### Point defects in crystals that contain antimony: outward shift of the neighbours and maximum shift of a host atom

We start from a table of 12 point defects in crystals that contain antimony. For each one it gives the outward shift of the neighbours and maximum shift of a host atom, as calculated with MACE-MPA-0 in MACE 0.3.16.

```
crystal      crystal structure                                                                 defect  mean outward shift of neighbours (Å)  max. shift of a host atom (Å)
AlGaSbAs                   R3m                                    Ga-on-Al antisite, cell of 28 atoms                                   0.0                           0.03
Bi2Sb2Te5Se                  –                             Bi-on-Sb antisite, sheet, cell of 20 atoms                                   0.1                           0.10
GaIn2SbAs2                P3m1                                    As-on-Sb antisite, cell of 24 atoms                                  -0.1                           0.13
TaFeSb                   I-4m2  Sb vacancy, −0.5% biaxial strain in the (001) plane, cell of 23 atoms                                   0.0                           0.13
Al8Sb3As2P3               P3m1                       Al-on-P antisite (site 3 of 3), cell of 48 atoms                                   0.1                           0.16
AuSb2                     Pa-3                                    Sb-on-Au antisite, cell of 24 atoms                                   0.2                           0.19
Zr4GeSb7                    Pm                             Sb vacancy (site 7 of 7), cell of 23 atoms                                  -0.1                           0.27
Al2Ga3InSb6               P3m1                             Ga vacancy (site 2 of 3), cell of 35 atoms                                  -0.3                           0.35
In3SbP2                   P3m1                                           Sb vacancy, cell of 23 atoms                                  -0.5                           0.63
In2SbP                    P3m1                             Sb vacancy (site 2 of 2), cell of 31 atoms                                  -0.3                           0.66
GaIn4SbAs4                 R3m                             As vacancy (site 3 of 4), cell of 29 atoms                                  -0.5                           0.67
GaInSbN                    R3m                                            N vacancy, cell of 27 atoms                                  -1.0                           1.01
```

If we order the crystals by outward shift of the neighbours, the maximum shift of a host atom mostly falls along the list. Not every pair follows this. Although the Sb-on-Au antisite in AuSb2 has a larger outward shift of the neighbours than the Ga-on-Al antisite in AlGaSbAs (0.2 Å against 0.0 Å), its maximum shift of a host atom is larger (0.19 Å against 0.03 Å). Of the crystals in the table, the N vacancy in GaInSbN has the largest maximum shift of a host atom, 1.01 Å, and the Ga-on-Al antisite in AlGaSbAs the smallest, 0.03 Å.